# Density and band gap of crystals that contain lead

The density and band gap given here for 11 crystals that contain lead came from r2SCAN calculations run in VASP.

| crystal | density (g/cm³) | band gap (eV) |
|---|---|---|
| PbS (wurtzite) | 6.13 | 1.7 |
| PbF2 (fluorite) | 7.85 | 4.9 |
| Nb3Pb (Pm-3n) | 10.52 | 0.0 |
| PbF2 (rutile) | 6.64 | 4.0 |
| PbSe (zinc blende) | 5.92 | 0.8 |
| PbTe (NiAs type) | 7.85 | 0.4 |
| CsPbI2Br (P4/mmm) | 4.66 | 1.8 |
| CaPb3S4 (Pm-3m) | 6.31 | 0.7 |
| PbSe (Cmcm) | 8.08 | 1.4 |
| PbTe (zinc blende) | 5.76 | 0.9 |
| PbS2 (fluorite) | 5.91 | 0.0 |

Knowing the density of a crystal here gave no clear indication of its band gap.